**Crystals of space group Imm2 that contain chlorine: band gaps**

For 8 crystals of space group Imm2 that contain chlorine, the table gives the band gaps obtained from PBE calculations in GPAW. Relaxation of the crystal structures had been done beforehand with PBEsol. Unlike the other columns, the mean atomic mass comes from the formula rather than from the calculations.

```
crystal,mean atomic mass (u),band gap (eV)
Cs2TiBr2Cl4,68.4,1.623
K2TiBr2Cl4,47.5,1.502
Au4Br3Cl,132.9,1.929
Ag5IBrCl3,85.3,0.714
Rb2TiBr2Cl4,57.8,1.541
Au4BrCl3,121.8,1.867
Ga3Fe3N4Cl4,41.0,0.000
K2OsBr2Cl4,63.3,0.000
```

Taken over the whole table, a larger band gap is mostly found together with a higher mean atomic mass. An exception is Ag5IBrCl3 against Rb2TiBr2Cl4: Ag5IBrCl3 has the higher mean atomic mass of the two (85.3 u against 57.8 u), yet its band gap of 0.714 eV is smaller than that of Rb2TiBr2Cl4 (1.541 eV). For K2TiBr2Cl4 1.502 eV, Rb2TiBr2Cl4 1.541 eV, Cs2TiBr2Cl4 1.623 eV, which differ only in one element taken further down its group, the band gap goes up at each step.